# Crystals of three elements: calculated density and mean nearest-neighbour distance

For 7 crystals of three elements, the density and mean nearest-neighbour distance listed in the table are results of calculations carried out with UPET at the PET-OMat-S level. Mean atomic masses are included for reference and follow from the formulas rather than from any calculation.

```
crystal           density (g/cm³)  mean nearest-neighbour distance (Å)  mean atomic mass (u)
In3SbP2 (Pm)                  4.9                               2.6229                  88.0
Co3Rh3Ru2 (P3m1)             11.0                               2.5845                  86.0
ScCoSi (Fmmm)                 5.0                               2.4862                  44.0
ZrTaC2 (P-6m2)               10.2                               2.2703                  74.0
HfNb3N4 (Pmm2)                9.6                               2.2302                  64.2
Zr2TiN3 (P-3m1)               6.7                               2.2291                  45.4
Fe7NiB4 (Amm2)                7.6                               2.1353                  41.1
```

In most of these crystals a larger mean nearest-neighbour distance is matched by a higher mean atomic mass, although this holds as a tendency rather than a rule. One pair that goes against it is ScCoSi and HfNb3N4. Although ScCoSi has the larger mean nearest-neighbour distance, 2.4862 Å compared with 2.2302 Å, its mean atomic mass of 44.0 u is lower than the 64.2 u of HfNb3N4. The largest mean nearest-neighbour distance in the set belongs to In3SbP2 (2.6229 Å), and the smallest to Fe7NiB4 (2.1353 Å).